We calculated the maximum zone-centre phonon frequency without LO shift, minimum optical phonon frequency and mean nearest-neighbour distance of 11 crystals that contain barium with SevenNet-l3i5, using SevenNet, and collect the results here. The mean atomic mass is not a result of the calculations. It follows directly from the formula.

| crystal | max. phonon at Γ, no LO shift (cm⁻¹) | mean atomic mass (u) | min. optical phonon at Γ (cm⁻¹) | mean nearest-neighbour distance (Å) |
|---|---|---|---|---|
| BaSrRh2O6 (P4/mmm) | 556 | 53 | −181.1 | 2.18 |
| Ba2SrTi3O9 (P-3m1) | 733 | 43 | −202.3 | 2.17 |
| BaZr2PbO6 (Cm) | 680 | 62 | −36.3 | 2.19 |
| BaSrZrPbO6 (F-43m) | 748 | 62 | −148.0 | 2.29 |
| Ba3HfTi2O9 (P4/mmm) | 661 | 55 | −281.6 | 2.19 |
| BaHf2SnO6 (Pmm2) | 666 | 71 | 19.0 | 2.17 |
| BaClF (P4/nmm) | 266 | 64 | 73.0 | 2.88 |
| BaLiLuTeO6 (F-43m) | 720 | 54 | −291.9 | 2.12 |
| BaSrYTaO6 (F-43m) | 816 | 59 | −144.6 | 2.23 |
| BaAl2Ga2 (C2/m) | 307 | 66 | 42.9 | 2.84 |
| BaAl4 (I4/mmm) | 299 | 49 | 33.7 | 2.87 |

The minimum optical phonon frequency and the mean nearest-neighbour distance tend to move in the same direction here, so crystals with a higher minimum optical phonon frequency generally have a larger mean nearest-neighbour distance. Compare BaHf2SnO6 and BaSrZrPbO6. The minimum optical phonon frequency is higher for BaHf2SnO6 (19.0 cm⁻¹ against −148.0 cm⁻¹), but the mean nearest-neighbour distance of BaHf2SnO6 is smaller (2.17 Å against 2.29 Å), contrary to the trend. The table lists imaginary phonon frequencies as negative numbers. A structure with any of these is not stable in the form shown.